## Table of volume per atom and lattice parameter c for crystals of space group P-4m2 that contain phosphorus

Below are the volume per atom and lattice parameter c of 7 crystals of space group P-4m2 that contain phosphorus. All values come from revPBE calculations run in SIESTA.

```
crystal  volume per atom (Å³)  c (Å)
Al2PN                   15.34  4.956
AlBP2                   16.33  5.258
GaBP2                   16.36  5.233
InBP2                   18.60  5.637
GaAlP2                  21.41  5.548
GaInP2                  24.36  5.827
GaSbP2                  26.71  6.459
```

Where the lattice parameter c is larger, the volume per atom is mostly larger too. Compare AlBP2 and GaBP2: the lattice parameter c is 5.258 Å for AlBP2 and 5.233 Å for GaBP2, while the volume per atom is 16.33 Å³ and 16.36 Å³. So the crystal with the larger lattice parameter c here has the smaller volume per atom. In AlBP2 5.258 Å, GaBP2 5.233 Å, InBP2 5.637 Å, only one element changes, down its group, and the lattice parameter c rises at some steps and falls at others.

revPBE usually gives volumes slightly larger than measured, and therefore densities slightly too low.